I computed gap between filled and empty levels, outward shift of the neighbours, defect formation energy and maximum shift of a host atom for 6 point defects in crystals that contain gallium with PBEsol, using the unnamed code. The results are in the table.

```
crystal,crystal structure,defect,gap between filled and empty levels (eV),mean outward shift of neighbours (Å),defect formation energy (eV),max. shift of a host atom (Å)
AlGaSbP,Cm,"Al-on-Ga antisite, −1.5% biaxial strain in the (10-10) plane, cell of 36 atoms",0.206,0.0,-0.04,0.035
AlGa3Sb4,Cm,"Ga-on-Al antisite (site 1 of 2), cell of 32 atoms",0.171,0.0,0.00,0.017
Al3GaO6,Cm,"Al vacancy (site 2 of 3), cell of 29 atoms",0.098,0.1,12.40,0.145
Sc2Zn2GaInO8,Cm,"Sc vacancy (site 2 of 2), cell of 27 atoms",0.000,0.3,11.69,0.723
GaBO3,R-3c,"Ga vacancy, cell of 39 atoms",0.000,0.1,10.24,0.142
AlGa5As3P3,Cm,"Al-on-P antisite (site 3 of 3), cell of 36 atoms",0.000,0.1,2.83,0.134
```

Where the gap between filled and empty levels is larger, the outward shift of the neighbours is mostly smaller. I split the table: 3 crystals contain oxygen, with a mean gap between filled and empty levels of 0.033 eV. The rest have a mean of 0.126 eV. All defects here are neutral. Their energies refer to exchange of atoms with the pure elements.